Here we compare volume per atom and density for 20 crystals that contain scandium. The values come from calculations with r2SCAN, run in VASP 6.6.1. Unlike the other values, the mean atomic mass is not computed. It is read off the formula.

```json
[
  {"crystal": "ScAl (Cmcm)", "mean atomic mass (u)": 36, "volume per atom (Å³)": 20.17, "density (g/cm³)": 2.961},
  {"crystal": "Rb2NaScF6 (Fm-3m)", "mean atomic mass (u)": 35, "volume per atom (Å³)": 15.70, "density (g/cm³)": 3.732},
  {"crystal": "ScAl2 (cubic Laves)", "mean atomic mass (u)": 33, "volume per atom (Å³)": 17.98, "density (g/cm³)": 3.045},
  {"crystal": "ScBi2 (cubic Laves)", "mean atomic mass (u)": 154, "volume per atom (Å³)": 30.77, "density (g/cm³)": 8.327},
  {"crystal": "Sc4ZrF2 (P-3m1)", "mean atomic mass (u)": 44, "volume per atom (Å³)": 20.88, "density (g/cm³)": 3.511},
  {"crystal": "ScAgGe3 (cubic perovskite)", "mean atomic mass (u)": 74, "volume per atom (Å³)": 23.71, "density (g/cm³)": 5.193},
  {"crystal": "ScAl7N8 (P3m1)", "mean atomic mass (u)": 22, "volume per atom (Å³)": 10.86, "density (g/cm³)": 3.307},
  {"crystal": "ScSi (rock salt)", "mean atomic mass (u)": 37, "volume per atom (Å³)": 20.51, "density (g/cm³)": 2.957},
  {"crystal": "MgScF3 (cubic perovskite)", "mean atomic mass (u)": 25, "volume per atom (Å³)": 12.50, "density (g/cm³)": 3.354},
  {"crystal": "Sc2Al (Immm)", "mean atomic mass (u)": 39, "volume per atom (Å³)": 22.94, "density (g/cm³)": 2.821},
  {"crystal": "ScZr (WC type)", "mean atomic mass (u)": 68, "volume per atom (Å³)": 24.06, "density (g/cm³)": 4.700},
  {"crystal": "KScSe2 (P4/nmm)", "mean atomic mass (u)": 60, "volume per atom (Å³)": 26.59, "density (g/cm³)": 3.778},
  {"crystal": "ScCu (rock salt)", "mean atomic mass (u)": 54, "volume per atom (Å³)": 19.16, "density (g/cm³)": 4.702},
  {"crystal": "Sc3F (Cu3Au type)", "mean atomic mass (u)": 38, "volume per atom (Å³)": 21.97, "density (g/cm³)": 2.907},
  {"crystal": "CsScCl3 (P6_3/mmc)", "mean atomic mass (u)": 57, "volume per atom (Å³)": 29.02, "density (g/cm³)": 3.253},
  {"crystal": "ScAl3N4 (Imm2)", "mean atomic mass (u)": 23, "volume per atom (Å³)": 10.66, "density (g/cm³)": 3.542},
  {"crystal": "ScIn3 (Cu3Au type)", "mean atomic mass (u)": 97, "volume per atom (Å³)": 22.70, "density (g/cm³)": 7.120},
  {"crystal": "KSc (P2_13)", "mean atomic mass (u)": 42, "volume per atom (Å³)": 39.01, "density (g/cm³)": 1.789},
  {"crystal": "ScBe3 (I4/mmm)", "mean atomic mass (u)": 18, "volume per atom (Å³)": 11.61, "density (g/cm³)": 2.574},
  {"crystal": "ScPt3Sb (Pm-3m)", "mean atomic mass (u)": 150, "volume per atom (Å³)": 23.11, "density (g/cm³)": 10.808}
]
```

Volume per atom spans from 10.66 Å³ for ScAl3N4 to 39.01 Å³ for KSc. So KSc has the largest volume per atom and ScAl3N4 the smallest volume per atom. There is a tendency here. Crystals with a higher mean atomic mass mostly show a larger volume per atom too. One exception is ScIn3 compared with KSc. The mean atomic mass of ScIn3 is higher (97 u against 42 u). Its volume per atom, 22.70 Å³, is still smaller than the 39.01 Å³ of KSc. Of the crystals listed, 5 contain aluminium. On average their volume per atom is 16.52 Å³, against 22.75 Å³ for the rest.